For each of 11 crystals that contain arsenic, the table shows the minimum optical phonon frequency, formation energy, maximum zone-centre phonon frequency without LO shift and density. These are calculated values (PBEsol, VASP 6.6.1).

| crystal | min. optical phonon at Γ (cm⁻¹) | formation energy (eV/atom) | max. phonon at Γ, no LO shift (cm⁻¹) | density (g/cm³) |
|---|---|---|---|---|
| Mg3Sn2As2O2 (I4/mmm) | −151.5 | −0.9355 | 468.56 | 5.2 |
| Sr6BiAsN2 (Fm-3m) | −31.9 | −0.9381 | 400.53 | 5.2 |
| AlTlAsP (Pmn2_1) | 16.5 | −0.1224 | 406.37 | 5.7 |
| AlGa3Sb3As (R3m) | 36.5 | −0.1479 | 318.40 | 5.1 |
| In4As3P (Cm) | 38.5 | −0.1858 | 297.80 | 5.4 |
| Ga4SbAs5 (I-4) | 60.7 | −0.1034 | 248.50 | 5.2 |
| HfCdAs2O8 (I-4m2) | 71.2 | −1.8602 | 873.65 | 6.5 |
| Ca2AsBr (P-6m2) | 75.5 | −1.4213 | 212.19 | 3.0 |
| SrAs (P-62m) | 87.5 | −1.0780 | 228.72 | 4.5 |
| Al3AsP2 (I-4m2) | 101.8 | −0.5221 | 436.23 | 2.8 |
| Ta2AsP (Imm2) | 131.0 | −0.8006 | 385.31 | 11.9 |

- The highest formation energy belongs to Ga4SbAs5 (−0.1034 eV/atom), the lowest formation energy to HfCdAs2O8 (−1.8602 eV/atom).
- Sorting by formation energy leaves the minimum optical phonon frequency scattered without a visible pattern.
- Compare Mg3Sn2As2O2 and Sr6BiAsN2. Their formation energy is nearly equal, −0.9355 eV/atom and −0.9381 eV/atom, while their minimum optical phonon frequency clearly differs, −151.5 cm⁻¹ and −31.9 cm⁻¹.
- Averaged over the 3 crystals that contain aluminium, the formation energy is −0.2641 eV/atom. For the others it is −0.9154 eV/atom.

A negative frequency in this table stands for an imaginary one. It means the structure is not stable in this form.